Using VASP at the PBE level, we obtain the maximum gap near the Fermi level and maximum atomic spin moment of 9 point defects in crystals that contain germanium, listed in the table. A relaxation with r2SCAN precedes these calculations and fixes the structures.

\begin{tabular}{lrrrr}
\hline
crystal & crystal structure & defect & max. gap near the Fermi level (eV) & max. spin moment of an atom (μB) \\
\hline
Si5GeN8 & Pm & 20\% Ga & 3.5 & 0.31 \\
ZnCdSiGeO6 & R3 & Al-doped, cell of 40 atoms & 2.5 & 0.07 \\
Si2GeN4 & P1 & Si vacancy (site 8 of 8), cell of 27 atoms & 2.5 & 0.64 \\
Si3GeO8 & C2 & Sb-doped, cell of 48 atoms & 2.3 & 0.22 \\
ZrGeO4 & P4/nbm & Bi-doped, cell of 24 atoms & 2.2 & 0.18 \\
SiGeSn2O8 & P2 & Sn vacancy (site 1 of 2), cell of 47 atoms & 1.9 & 0.55 \\
GeO2 & P4\_2/mnm & Ge vacancy, cell of 47 atoms & 1.8 & 0.41 \\
Ge3N4 & I-43d & C-doped, cell of 28 atoms & 0.9 & 0.37 \\
Hf3Ge3N8 & Imm2 & C-doped, cell of 28 atoms & 0.3 & 0.28 \\
\hline
\end{tabular}

In this table the maximum gap near the Fermi level and the maximum atomic spin moment show no clear relation.